In this section we look at 9 crystals that contain tungsten, whose volume per atom and density were calculated with PBE in VASP and are given in the table below. The mean atomic mass in the table is not a result of the calculations but follows directly from the formula.

```
crystal     structure  mean atomic mass (u)  volume per atom (Å³)  density (g/cm³)
KNb2W2          P-3m1                   119                  28.1             7.00
HfW2Te2        I4/mmm                   160                  22.5            11.81
WSb         NiAs type                   153                  21.8            11.62
Zr2W            P-6m2                   122                  20.3             9.98
TbW2Si3          C2/m                   102                  16.9            10.00
W2Si     antifluorite                   132                  16.8            13.06
Be3W2N           P4mm                    68                  13.2             8.55
WC3              P6mm                    55                  12.8             7.15
WB5            P4/mmm                    40                   8.8             7.51
```

- In the table, KNb2W2 has the largest volume per atom and WB5 the smallest, with values of 28.1 Å³ and 8.8 Å³ respectively.
- We can see a general tendency here: where the mean atomic mass is higher, the volume per atom is mostly larger as well.
- The tendency does not hold for WSb and KNb2W2. With a higher mean atomic mass (153 u against 119 u), WSb still has a smaller volume per atom (21.8 Å³ against 28.1 Å³).